For each of 9 crystals that contain aluminium, the table gives Debye temperature, Young's modulus, elastic constant C44 and minimum optical phonon frequency. Values are results of PET-OMat-S calculations carried out with UPET.

| crystal | elastic Debye temperature (K) | Young's modulus (GPa) | C44 (GPa) | min. optical phonon at Γ (cm⁻¹) |
|---|---|---|---|---|
| La3Al2FeO9 (P4/mmm) | 611.0 | 275.86 | 124.09 | 71.74 |
| Zr4AlN3 (P6_3/mmc) | 564.8 | 267.86 | 116.30 | 46.65 |
| La2VAlO6 (P4/mmm) | 544.9 | 228.00 | 83.77 | 35.45 |
| AlGaIn3N5 (R3m) | 457.6 | 172.06 | 55.27 | 57.90 |
| Ti2AlMo (P4/mmm) | 419.4 | 149.10 | 53.88 | 164.26 |
| La2Al3Fe (R-3m) | 319.7 | 98.03 | 41.82 | 90.96 |
| TiAlCoPt (P4mm) | 307.4 | 128.94 | 77.35 | 115.10 |
| AlInSbN (R3m) | 248.1 | 60.51 | 22.61 | 68.36 |
| AlIn3BiAs3 (R3m) | 195.2 | 48.41 | 15.75 | 13.73 |

The elastic constant C44 and the minimum optical phonon frequency show no consistent trend with respect to each other here. The 3 crystals that contain indium have a mean minimum optical phonon frequency of 46.66 cm⁻¹. For the others the mean is 87.36 cm⁻¹.